Calculations with TPSS, performed in VASP, yield the electron affinity and band gap of the 13 films with (110) faces listed below. The geometries on which these values rest were obtained by relaxation with r2SCAN.

\begin{tabular}{lrrrr}
\hline
crystal & crystal structure & film & electron affinity (eV) & band gap (eV) \\
\hline
Na2PtH6(110) & Fm-3m & 7.7 Å & 2.3 & 4.08 \\
H4BrN(110) & P-43m & 11.2 Å & 1.6 & 4.05 \\
NaI(110) & rock salt & 11.3 Å & 2.1 & 3.52 \\
ZnF2(110) & rutile & 10.2 Å & 4.7 & 3.35 \\
ZnSe(110) & zinc blende & 10.0 Å & 3.7 & 2.01 \\
LiInO2(110) & I4\_1/amd & 9.2 Å & 3.6 & 1.76 \\
GaAgSe2(110) & I-42d & 8.4 Å & 4.1 & 1.59 \\
AlP(110) & zinc blende & 17.4 Å & 4.5 & 1.27 \\
ZnO(110) & zinc blende & 9.7 Å & 4.6 & 1.22 \\
Cd2TeSe(110) & Pmn2\_1 & 8.0 Å & 4.3 & 1.17 \\
InSb(110) & zinc blende & 4.7 Å & 3.7 & 1.14 \\
SnO2(110) & rutile & 13.5 Å & 6.5 & 1.07 \\
InN(110) & zinc blende & 8.9 Å & 4.6 & 0.47 \\
\hline
\end{tabular}

The band gap and the electron affinity tend to move in opposite directions across the table. An exception is ZnF2(110) compared with InSb(110). Although ZnF2(110) has the larger band gap, 3.35 eV against 1.14 eV, its electron affinity of 4.7 eV is larger than the 3.7 eV of InSb(110). The mean band gap is 1.12 eV over the 3 crystals that contain indium and 2.33 eV over the remaining ones. The band gap ranges from 0.47 eV for InN(110) to 4.08 eV for Na2PtH6(110).